# Computed band gaps of some crystals of four elements

The table below lists the band gaps of 15 crystals of four elements, as calculated with HSE06 in VASP 6.6.1. The calculations use structures that had previously been relaxed with r2SCAN. The column for mean atomic mass is included for comparison. It is fixed by the formula rather than obtained from the calculations.

| crystal | band gap (eV) | mean atomic mass (u) |
|---|---|---|
| TiSi2GeO8 (Immm) | 3.43 | 25 |
| Na6SbAsO8 (P23) | 4.44 | 29 |
| Ca2ScSbO6 (P4/mmm) | 3.06 | 34 |
| YSc2InN4 (Pmm2) | 1.82 | 44 |
| LaY2AlO6 (Pmn2_1) | 5.23 | 44 |
| Lu2YSc3O9 (P3m1) | 5.13 | 48 |
| AlGaSbAs (Pmm2) | 0.82 | 73 |
| HfTiPb2O6 (Imm2) | 3.84 | 74 |
| In4AgAu3O8 (Imm2) | 1.03 | 80 |
| BeAg2SnSe4 (I-4) | 1.42 | 82 |
| ZrHf4Ti3O4 (Cm) | 0.00 | 84 |
| Al3GaIn2Sb6 (P3m1) | 0.60 | 93 |
| ZnCdTeSe (Pmm2) | 1.45 | 96 |
| LuY3Ni4Sb4 (P-43m) | 0.46 | 97 |
| Sr4AlIn3Sn4 (P3m1) | 0.00 | 100 |

There is a tendency for mean atomic mass and band gap to run in opposite directions: a higher mean atomic mass generally comes with a smaller band gap. Compare LaY2AlO6 with TiSi2GeO8. The mean atomic mass of LaY2AlO6 is 44 u, that of TiSi2GeO8 25 u, and yet the band gap of LaY2AlO6 (5.23 eV) is larger than that of TiSi2GeO8 (3.43 eV). Averaged over the 8 crystals that contain oxygen, the band gap is 3.27 eV. Over the remaining crystals it is 0.94 eV.